For 10 crystals of space group P-4m2 that contain tellurium, the table gives the volume per atom, band gap and density that GPAW yields at the LDA level. The mean atomic mass does not come from the calculations but follows from the formula.

```
crystal      volume per atom (Å³)  band gap (eV)  density (g/cm³)  mean atomic mass (u)
Hg2TeSe                     30.58           0.00              8.3                 151.9
MgHgTe2                     32.69           0.66              6.1                 120.0
ZnCdTe2                     29.52           0.87              6.1                 108.2
Cd2TeSe                     29.69           0.36              6.0                 107.8
Zn2TeSe                     24.04           0.95              5.8                  84.3
Zn2TeS                      22.37           0.91              5.4                  72.6
Be4Te3Se                    20.13           1.70              5.1                  62.2
Be2TeSe                     18.90           1.68              4.9                  56.1
Al3CuAs2Te2                 24.15           0.74              4.7                  68.7
Mg2TeSe                     28.56           1.90              3.7                  63.8
```

A higher density tends to go with a higher mean atomic mass in this set. One exception involves Be4Te3Se and Al3CuAs2Te2. The density of Be4Te3Se is higher (5.1 g/cm³ against 4.7 g/cm³), but its mean atomic mass is lower (62.2 u against 68.7 u). Al3CuAs2Te2 is the less dense of the two although its atoms are heavier. The reason is that they take up more room, with a volume per atom of 24.15 Å³ against 20.13 Å³ for Be4Te3Se. The density grows at every step of the series Zn2TeSe 5.8 g/cm³, Cd2TeSe 6.0 g/cm³, Hg2TeSe 8.3 g/cm³.